## Calculated density of states near the Fermi level and net spin moment per atom for films that contain platinum

With WC in FLEUR, the density of states near the Fermi level and net spin moment per atom were calculated for 12 films that contain platinum. The results are listed in the table. A separate method, PBE, was used earlier to relax the structures.

```
crystal          crystal structure                     film  DOS within 0.2 eV of the Fermi level (states/eV per atom)  net moment per atom (μB)
Co2Ni2AuPt(001)                  –  13 Å, Au at the surface                                                        1.3                       0.9
AlCo2Ni2Pt(001)                  –  13 Å, Al at the surface                                                        1.2                       0.7
Co2Ni2PdPt(001)                  –  13 Å, Pd at the surface                                                        1.3                       1.0
Fe2NiPt3(001)                 P2/m                    6.6 Å                                                        1.1                       1.4
NiPdPt2(110)                  Pmmm                    8.9 Å                                                        1.7                       0.4
MnPt3(111)              Cu3Au type                   11.3 Å                                                        0.9                       1.1
CoPt(101)                   P4/mmm                   13.1 Å                                                        1.2                       1.1
Co2PdPt(110)                  Pmmm                    6.5 Å                                                        1.2                       1.2
FeCo2Pt(110)                     –   8 Å, Pt at the surface                                                        1.1                       1.7
Ni2Pd3Pt5(101)                   –  11 Å, Ni at the surface                                                        2.0                       0.4
CoNiPt(001)                      –  13 Å, Pt at the surface                                                        1.3                       1.0
Ni3Pt(111)              Cu3Au type                    6.3 Å                                                        1.9                       0.7
```

A tendency is seen between density of states near the Fermi level and net spin moment per atom. Where the density of states near the Fermi level is higher, the net spin moment per atom is mostly smaller. Against this tendency, the net spin moment per atom of Co2Ni2PdPt(001) (1.0 μB) is larger than that of AlCo2Ni2Pt(001) (0.7 μB), although Co2Ni2PdPt(001) has a higher density of states near the Fermi level (1.3 states/eV per atom against 1.2 states/eV per atom). Of these crystals, 8 contain nickel. Their mean net spin moment per atom is 0.8 μB. For the others, it is 1.3 μB.